Mean nearest-neighbour distance and density of crystals of three elements

Listed below are 11 crystals of three elements with their mean nearest-neighbour distance and density, as calculated with r2SCAN in the unnamed plane-wave code. Unlike the other columns, the mean atomic mass was derived from the formula rather than calculated.

```
crystal                mean atomic mass (u)  mean nearest-neighbour distance (Å)  density (g/cm³)
CuAgRu2 (Pmmm)                         93.4                               2.4542           10.962
HfMoSi (Ima2)                         100.8                               2.6069           10.279
Ti2NbPt (Heusler)                      95.9                               2.7422           10.036
InNiSb (half-Heusler)                  98.4                               2.6923            8.159
MoSiGe (Fdd2)                          65.6                               2.5692            7.661
TaAlO4 (P2/c)                          45.3                               1.8977            7.497
W3MoO12 (Pmm2)                         52.5                               1.8103            6.229
Zr3HfSi8 (P-1)                         56.4                               2.5625            5.640
BaPd4O8 (R-3m)                         53.2                               2.0948            5.499
Li2AgGe (R-3m)                         48.6                               2.6155            5.308
Si5GeP8 (Pm)                           32.9                               2.2362            2.667
```

Crystals with a higher mean atomic mass tended to have a higher density as well. An exception was BaPd4O8: its mean atomic mass of 53.2 u was higher than the 45.3 u of TaAlO4, yet its density, 5.499 g/cm³, was lower than that of TaAlO4, 7.497 g/cm³. The volume per atom was 16.1 Å³ for BaPd4O8 and 10.0 Å³ for TaAlO4. This difference accounted for BaPd4O8 being the less dense crystal despite its heavier atoms. The tendency did not hold for InNiSb and CuAgRu2 either. Of the two, InNiSb had the higher mean atomic mass (98.4 u, against 93.4 u for CuAgRu2), and yet the density of InNiSb, 8.159 g/cm³, was lower than the 10.962 g/cm³ of CuAgRu2. Although its atoms were heavier, InNiSb was less dense than CuAgRu2, because its volume per atom was larger: 20.0 Å³ against 14.1 Å³. The highest density was calculated for CuAgRu2, at 10.962 g/cm³, and the lowest density for Si5GeP8, at 2.667 g/cm³. Averaged over the 3 crystals that contain germanium, the density was 5.212 g/cm³, and over the rest 8.038 g/cm³.